## Screening of films that contain oxygen: mean nearest-neighbour distance and surface energy

This table reports calculated mean nearest-neighbour distance and surface energy for 13 films that contain oxygen. All values come from SevenNet-l3i5 calculations performed in SevenNet.

```
crystal         crystal structure    film  mean nearest-neighbour distance (Å)  surface energy (J/m²)
Ce2ZrO6(10-10)              P-3m1  13.2 Å                               2.1769                    1.1
LaAgO2(11-20)                R-3m   7.6 Å                               2.1120                    0.6
HfO2(100)                P4_2/nmc   5.4 Å                               2.0682                    1.7
ZrO2(100)                P4_2/mnm   9.8 Å                               2.0331                    1.1
MgSnO3(0001)                  R-3   9.4 Å                               2.0135                    0.8
Li2O(110)            antifluorite   8.2 Å                               1.9705                    0.9
TiIrO4(010)                  Cmmm   6.5 Å                               1.9052                    0.6
RhO2(001)                  rutile   6.2 Å                               1.8843                    1.6
TiO2(100)                  rutile  13.9 Å                               1.8768                    0.6
LiAlO2(11-20)                R-3m   5.7 Å                               1.8607                    1.8
AlGaO3(100)                  C2/m  11.5 Å                               1.8607                    0.6
SiGeN2O(100)                 P2_1  19.1 Å                               1.6978                    1.7
AlNO4(100)                    I-4   9.2 Å                               1.4171                   −0.7
```

No consistent tendency in the surface energy can be read from the mean nearest-neighbour distance for this set of crystals. Among the crystals in the table, Ce2ZrO6(10-10) has the largest mean nearest-neighbour distance, at 2.1769 Å, and AlNO4(100) has the smallest mean nearest-neighbour distance, at 1.4171 Å.